Listed below are 16 crystals of space group Cm with their minimum optical phonon frequency and shear modulus. These are calculated values, obtained with PET-OMat-S in UPET 0.3.1.

```
crystal     min. optical phonon at Γ (cm⁻¹)  shear modulus (GPa)
Al5GaInAs7                             50.1                   37
Si2Ge3Sn5                              47.8                   31
CdPbSeS                                17.8                    6
Nb3Co6NiW3                             85.1                  106
SiSn11                                 23.8                   20
Si2Ge7Sn3                              26.6                   34
Al5Co4Au                               92.0                   58
GePb6C5                                41.5                   42
Ta2W2Mo                               115.1                   82
Al2Ga4As5P                             55.3                   40
ZnCd2HgSe4                             26.0                   17
SiGe                                   60.9                   53
TaNb2P3                               116.0                  110
AlB4P5                                138.9                  103
MnCr2CoB2                             176.3                  147
Pd3Sn2Sb2                              53.7                   24
```

There is a general tendency for the minimum optical phonon frequency to be higher where the shear modulus is higher. This does not hold for GePb6C5 and Pd3Sn2Sb2. The shear modulus of GePb6C5 is higher, at 42 GPa against 24 GPa, but its minimum optical phonon frequency is lower, at 41.5 cm⁻¹ against 53.7 cm⁻¹. The highest minimum optical phonon frequency belongs to MnCr2CoB2 (176.3 cm⁻¹), and the lowest minimum optical phonon frequency to CdPbSeS (17.8 cm⁻¹). The mean minimum optical phonon frequency is 117.8 cm⁻¹ for the 3 crystals that contain cobalt, against 59.5 cm⁻¹ for the rest.